The lattice parameter a, formation energy and density in the following table were computed in VASP with optB86b-vdW, for 7 crystals of space group Pm that contain silicon. Unlike the other columns, the mean atomic mass was not calculated but taken from the formula.

| crystal | mean atomic mass (u) | a (Å) | formation energy (eV/atom) | density (g/cm³) |
|---|---|---|---|---|
| ZrHfRe2Si2 | 116.38 | 6.9571 | −0.78 | 12.18 |
| HfTa3Si2Ge2 | 115.35 | 5.0830 | −0.31 | 11.67 |
| Zr3HfSi2Ge2 | 81.70 | 5.3445 | −0.85 | 7.50 |
| HfTi3Si2Ge2 | 65.44 | 5.1339 | −0.68 | 6.78 |
| Co2Ni2Si3Ge | 49.02 | 5.2284 | −0.46 | 6.67 |
| Si5Sn3 | 62.07 | 5.8948 | 0.12 | 4.07 |
| Si5Ge3 | 44.79 | 5.5390 | 0.01 | 3.50 |

Knowing the lattice parameter a of one of these crystals doesn't tell you much about its density.